### Calculated shear modulus, elastic constant C12, mean nearest-neighbour distance and elastic constant C13 of crystals that contain germanium

Each row gives the calculated shear modulus, elastic constant C12, mean nearest-neighbour distance and elastic constant C13 of one of 12 crystals that contain germanium (rev-vdW-DF2, VASP).

\begin{tabular}{lrrrr}
\hline
crystal & shear modulus (GPa) & C12 (GPa) & mean nearest-neighbour distance (Å) & C13 (GPa) \\
\hline
Ge2TeSe (P4/mmm) & 42.05 & 53.67 & 2.91 & 0.7 \\
GeSiC2 (P-6m2) & 51.64 & 155.98 & 1.83 & 3.3 \\
GeH (P-3m1) & 16.62 & 23.21 & 1.55 & 5.6 \\
GeIBr (P3m1) & 10.29 & 12.12 & 2.90 & 9.6 \\
GePbC2 (P-6m2) & 32.78 & 132.69 & 2.04 & 9.8 \\
GeSe (P6\_3mc) & 20.41 & 32.05 & 2.58 & 10.9 \\
InGeTe3 (P-31m) & 13.86 & 23.15 & 2.66 & 11.7 \\
GeS2 (P4\_2/nmc) & 18.31 & -0.77 & 2.26 & 14.0 \\
La2GeCl2 (R-3m) & 15.56 & 22.21 & 2.97 & 14.0 \\
GeSeS (P3m1) & 19.72 & 44.02 & 2.49 & 15.9 \\
Ge3Te2Se (P3m1) & 26.88 & 20.50 & 2.80 & 22.9 \\
GeSnTeS (R3m) & 24.53 & 23.28 & 2.81 & 25.0 \\
\hline
\end{tabular}

At the extremes of elastic constant C12 stand GeSiC2 with 155.98 GPa and GeS2 with −0.77 GPa. In most pairs of crystals, the one with the higher elastic constant C12 also has the higher shear modulus. Compare GeH and Ge3Te2Se: the elastic constant C12 is 23.21 GPa against 20.50 GPa, so higher for GeH, but the shear modulus of GeH, 16.62 GPa, is lower than the 26.88 GPa of Ge3Te2Se.